For 10 films with (001) faces, the mean nearest-neighbour distance and density of states near the Fermi level were calculated with LDA using CP2K 2026.2, and the results are collected below.

<table>
<tr><th>crystal</th><th>crystal structure</th><th>film</th><th>mean nearest-neighbour distance (Å)</th><th>DOS within 0.2 eV of the Fermi level (states/eV per atom)</th></tr>
<tr><td>Al(001)</td><td>fcc</td><td>8.1 Å</td><td>2.806</td><td>0.441</td></tr>
<tr><td>Al3In2(001)</td><td>–</td><td>10 Å, In at the surface</td><td>2.797</td><td>0.399</td></tr>
<tr><td>TiAl2(001)</td><td>I4_1/amd</td><td>6.0 Å</td><td>2.685</td><td>0.406</td></tr>
<tr><td>MnSe(001)</td><td>rock salt</td><td>7.7 Å</td><td>2.577</td><td>0.364</td></tr>
<tr><td>CuSe2(001)</td><td>Pa-3</td><td>12.1 Å</td><td>2.400</td><td>0.561</td></tr>
<tr><td>Ni3Si2Ge(001)</td><td>–</td><td>8 Å, Ge at the surface</td><td>2.256</td><td>0.405</td></tr>
<tr><td>AlNi4Si3(001)</td><td>–</td><td>11 Å, Al at the surface</td><td>2.245</td><td>0.283</td></tr>
<tr><td>NiSi(001)</td><td>–</td><td>11 Å, Si at the surface</td><td>2.243</td><td>0.393</td></tr>
<tr><td>AlMoB(001)</td><td>Cmcm</td><td>7.7 Å</td><td>2.123</td><td>0.488</td></tr>
<tr><td>TiN(001)</td><td>rock salt</td><td>6.4 Å</td><td>2.027</td><td>0.379</td></tr>
</table>

Values of density of states near the Fermi level range from 0.283 states/eV per atom for AlNi4Si3(001) to 0.561 states/eV per atom for CuSe2(001). Knowing the density of states near the Fermi level of a crystal here says little about its mean nearest-neighbour distance.